## Results for crystals of space group Pm-3m: mean nearest-neighbour distance and density

The table below lists the mean nearest-neighbour distance and density of 17 crystals of space group Pm-3m, which I calculated with SevenNet-0 in SevenNet.

| crystal | mean nearest-neighbour distance (Å) | density (g/cm³) |
|---|---|---|
| Mn4Co8Pb3Sb | 2.606 | 10.63 |
| Fe13Ge3 | 2.473 | 8.31 |
| Gd3InC | 2.698 | 8.04 |
| ZnNi3C | 2.038 | 7.90 |
| Gd3TiC | 2.711 | 7.03 |
| La4BiSb3 | 3.288 | 6.60 |
| GeSn3Te4 | 3.158 | 6.19 |
| Sn4Se3S | 3.004 | 5.70 |
| Ba3InO | 3.002 | 5.29 |
| NiPd3Si8 | 2.400 | 5.26 |
| ScTi3N4 | 2.155 | 5.07 |
| Ca3PbO | 2.644 | 4.90 |
| Mg3SbN | 2.373 | 4.11 |
| ScAl3N4 | 2.103 | 4.06 |
| Sr3SbAs | 3.171 | 3.80 |
| Ca3ZnF8 | 2.296 | 3.55 |
| Ca3PCl3 | 2.863 | 2.28 |

If there is a connection between density and mean nearest-neighbour distance in these crystals, the table does not show it clearly.